## Table of crystals that contain selenium with formation energy, density and mean nearest-neighbour distance

For 9 crystals that contain selenium I calculated the formation energy, density and mean nearest-neighbour distance with PBEsol, using VASP 6.6.1, and collected the results in the table below.

| crystal | formation energy (eV/atom) | density (g/cm³) | mean nearest-neighbour distance (Å) |
|---|---|---|---|
| Cd2SeO (R-3m) | -0.63 | 7.627 | 2.524 |
| Zn6Te5Se (Cmmm) | -0.19 | 6.970 | 2.740 |
| Cu2SeS (R-3m) | -0.12 | 6.604 | 2.436 |
| La8TeSe2SO8 (C2/m) | -3.13 | 6.350 | 2.532 |
| Zn4SnTe4Se (Cm) | -0.29 | 6.182 | 2.617 |
| InCdAgSe3 (Cc) | -0.42 | 5.723 | 2.587 |
| Hf2Se3S (C2) | -1.00 | 5.683 | 2.452 |
| CaSn3SeS3 (P4/mmm) | -0.87 | 4.907 | 2.889 |
| Mn6TeSe4S (P3m1) | -0.14 | 4.519 | 2.490 |

If you sort by mean nearest-neighbour distance, CaSn3SeS3 comes out on top with 2.889 Å and Cu2SeS at the bottom with 2.436 Å. For these crystals, knowing the formation energy doesn't tell you much about the mean nearest-neighbour distance.